Crystals that contain germanium: effective hole mass, band gap and effective electron mass

The effective hole mass, band gap and effective electron mass of 8 crystals that contain germanium were calculated with PBE, using CP2K 2026.2, and are given in the table. Relaxation of the structures was done earlier, with PBEsol. The mean atomic mass column comes from the formula, not from the calculations.

```
crystal        structure  mean atomic mass (u)  hole mass (mₑ)  band gap (eV)  electron mass (mₑ)
Si8GeSn3              P1                    54             0.2            0.4                0.27
ZrSiGe2O6           Pmm2                    36             0.6            1.7                0.38
Zr2GeSnO8           Pmm2                    42             1.4            1.0                0.29
TiGe2SnO6         P4/mmm                    41             1.4            1.6                0.28
SiGe2PbO8           Cmm2                    42             1.6            0.7                0.18
ZrHfSi2Ge4O16       C2/m                    36             1.7            1.7                0.38
NaGeNO            Pca2_1                    31             2.9            3.0                0.34
Al2Ga2GeO8          C2/m                    30             3.4            3.0                0.34
```

Of all entries, Al2Ga2GeO8 has the largest effective hole mass, 3.4 mₑ, and Si8GeSn3 the smallest effective hole mass, 0.2 mₑ. Crystals with a higher mean atomic mass mostly have a smaller effective hole mass, with some exceptions. Compare SiGe2PbO8 and ZrSiGe2O6. SiGe2PbO8 has a higher mean atomic mass (42 u vs 36 u), but its effective hole mass is larger: 1.6 mₑ vs 0.6 mₑ. For the 4 crystals that contain silicon, mean effective hole mass is 1.0 mₑ. For all others it is 2.3 mₑ.